The table below gives the Poisson's ratio, elastic constant C44, longitudinal speed of sound and volume per atom of 11 crystals of three elements, calculated with PET-OMat-S in UPET 0.3.1.

```
crystal            Poisson's ratio  C44 (GPa)  longitudinal speed of sound (km/s)  volume per atom (Å³)
CaMg2N2 (P-3m1)              0.208      86.54                                 8.2                13.421
Ga4InAs5 (R3m)               0.251      29.38                                 4.4                24.992
Eu2AlHg (Heusler)            0.253      30.01                                 2.8                28.600
GaIn5P6 (P3m1)               0.269      28.27                                 4.8                25.524
LiAlAg2 (Heusler)            0.291      54.66                                 4.2                15.909
TiWN (P3m1)                  0.297      92.25                                 5.9                12.258
AlCuRh (P3m1)                0.322      50.30                                 5.4                13.726
Cd3SeS2 (P3m1)               0.348      14.42                                 3.9                27.361
Rh4SiAs (R-3m)               0.349     100.07                                 5.4                15.227
Ta4FeS8 (F-43m)              0.368      31.88                                 4.1                19.380
YGaN2 (P-4m2)                0.368      24.60                                 5.7                14.953
```

At 28.600 Å³, the volume per atom of Eu2AlHg is the largest in the table. That of TiWN, at 12.258 Å³, is the smallest. There is a general tendency for the longitudinal speed of sound to be lower where the volume per atom is larger. An exception can be seen in GaIn5P6, whose volume per atom (25.524 Å³) is larger than that of LiAlAg2 (15.909 Å³), while its longitudinal speed of sound (4.8 km/s) is higher than that of LiAlAg2 (4.2 km/s). The mean volume per atom is 13.544 Å³ for the 3 crystals that contain nitrogen, against 21.340 Å³ for the rest.